Runs in VASP 6.6.1 with mBJ gave the minimum direct gap and maximum atomic spin moment of the 7 crystals of space group R3 listed in the table. Before these runs, the structures had been relaxed using PBE. The mean atomic mass was added from the formula and did not come from the calculations.

| crystal | minimum direct gap (eV) | mean atomic mass (u) | max. spin moment of an atom (μB) |
|---|---|---|---|
| ZrTiMn2O6 | 2.43 | 34.50 | 4.58 |
| HfTiMn2O6 | 2.41 | 43.22 | 4.59 |
| LaFe2BiO6 | 2.34 | 55.56 | 4.00 |
| TiMn2SnO6 | 1.95 | 37.24 | 4.59 |
| HfFe2PbO6 | 1.94 | 59.34 | 4.04 |
| AlFe2BiO6 | 1.89 | 44.36 | 4.04 |
| Fe2SnPbO6 | 1.66 | 53.36 | 4.05 |

Crystals with a higher mean atomic mass mostly had a smaller maximum atomic spin moment. One case ran the other way: HfTiMn2O6, with the higher mean atomic mass (43.22 u against 34.50 u for ZrTiMn2O6), had a maximum atomic spin moment of 4.59 μB, larger than the 4.58 μB of ZrTiMn2O6. The 3 crystals that contain titanium had a mean maximum atomic spin moment of 4.59 μB. The others had a mean of 4.03 μB.